Using CP2K 2026.2, the Fermi velocity and mean nearest-neighbour distance of the 14 crystals that contain palladium collected in this table were computed with rev-vdW-DF2. Unlike the other columns, the mean atomic mass comes from the formula alone, not from the calculations.

```
crystal,mean Fermi velocity (×10⁵ m/s),mean atomic mass (u),mean nearest-neighbour distance (Å)
CoPdO2 (R-3m),4.844,49.3,1.932
PdTe2 (CdI2 type),6.548,120.5,2.755
ScInPd2 (Heusler),6.411,93.2,2.838
GaPd (CsCl type),8.975,88.1,2.691
InPd (CsCl type),9.268,110.6,2.854
AuPd (R-3m),4.981,151.7,2.839
Li2GaPd (F-43m),8.495,47.5,2.633
PdTeSe (P3m1),5.871,104.3,2.648
TaPd2 (Immm),5.160,131.3,2.783
TiPd3 (Cu3Au type),2.071,91.8,2.762
BaPdAs (P-6m2),4.298,106.2,2.859
Li2Pd (R3m),7.550,40.1,2.602
CuPdSnBi (P3m1),9.160,124.4,2.731
HfPdBi (I4mm),5.623,164.6,2.914
```

Moving to entries with a larger mean nearest-neighbour distance, one usually finds that the mean atomic mass is higher as well. One deviation concerns ScInPd2 and CuPdSnBi, where the mean nearest-neighbour distance is larger for ScInPd2 (2.838 Å, compared with 2.731 Å for CuPdSnBi) but the mean atomic mass of ScInPd2 (93.2 u) is lower than that of CuPdSnBi (124.4 u). A similar mean nearest-neighbour distance does not guarantee a similar mean atomic mass: ScInPd2 and AuPd have 2.838 Å and 2.839 Å, respectively, but 93.2 u and 151.7 u.